The following values of bulk modulus and shear modulus were computed for 10 crystals of two elements. All calculations were performed with RPBE+D3 in GPAW.

| crystal | structure | bulk modulus (GPa) | shear modulus (GPa) |
|---|---|---|---|
| GaAs | wurtzite | 66.25 | 40 |
| GaAs | zinc blende | 66.11 | 41 |
| AlAs | zinc blende | 71.17 | 40 |
| AlSb | zinc blende | 52.89 | 30 |
| GaSb | zinc blende | 48.12 | 30 |
| AlAs | wurtzite | 71.29 | 39 |
| InP | wurtzite | 60.44 | 30 |
| GaP | zinc blende | 81.55 | 49 |
| GaN | zinc blende | 180.26 | 93 |
| CdTe | wurtzite | 33.88 | 10 |

At one end of the range lies GaN, whose bulk modulus of 180.26 GPa is the highest in the table. At the other end lies CdTe, with 33.88 GPa. If the crystals are compared pairwise, the one with the higher shear modulus mostly also has the higher bulk modulus. If GaAs (zinc blende) is compared with AlAs (wurtzite), the tendency is seen to be reversed. The shear modulus of GaAs (zinc blende) (41 GPa) is higher than that of AlAs (wurtzite) (39 GPa), whereas its bulk modulus (66.11 GPa) is lower than that of AlAs (wurtzite) (71.29 GPa). For GaN 180.26 GPa, GaP 81.55 GPa, GaAs (zinc blende) 66.11 GPa, GaSb 48.12 GPa, the bulk modulus is seen to fall with each step down the group of the element that is varied.